Calculated density, mean nearest-neighbour distance and maximum zone-centre phonon frequency without LO shift of crystals that contain bismuth

The density, mean nearest-neighbour distance and maximum zone-centre phonon frequency without LO shift of 6 crystals that contain bismuth were computed at the revPBE+D3(BJ) level with CP2K. The table below gives the results. The mean atomic masses were derived from the formulas alone.

```
crystal   structure  mean atomic mass (u)  density (g/cm³)  mean nearest-neighbour distance (Å)  max. phonon at Γ, no LO shift (cm⁻¹)
TlBiI4         Cmmm                153.49              5.4                                3.130                                 124.7
AlInBiAs         Pm                106.43              6.0                                2.586                                 332.0
Al2BiP         R-3m                 73.48              6.2                                2.608                                 317.3
SnPbBiP         R3m                141.47              6.3                                2.668                                 350.8
BiTeCl       P6_3mc                124.01              6.5                                2.990                                 205.2
BiClO        P4/nmm                 86.81              7.7                                2.592                                 486.8
```

The maximum zone-centre phonon frequency without LO shift mostly fell as the mean nearest-neighbour distance rose across the table. SnPbBiP (mean nearest-neighbour distance 2.668 Å, maximum zone-centre phonon frequency without LO shift 350.8 cm⁻¹) and AlInBiAs (mean nearest-neighbour distance 2.586 Å, maximum zone-centre phonon frequency without LO shift 332.0 cm⁻¹) did not fit: the crystal with the larger mean nearest-neighbour distance had the higher maximum zone-centre phonon frequency without LO shift. Across the table, the maximum zone-centre phonon frequency without LO shift ranged from 124.7 cm⁻¹ for TlBiI4 to 486.8 cm⁻¹ for BiClO. The mean nearest-neighbour distance hardly differed between Al2BiP (2.608 Å) and BiClO (2.592 Å), while the maximum zone-centre phonon frequency without LO shift did: 317.3 cm⁻¹ against 486.8 cm⁻¹.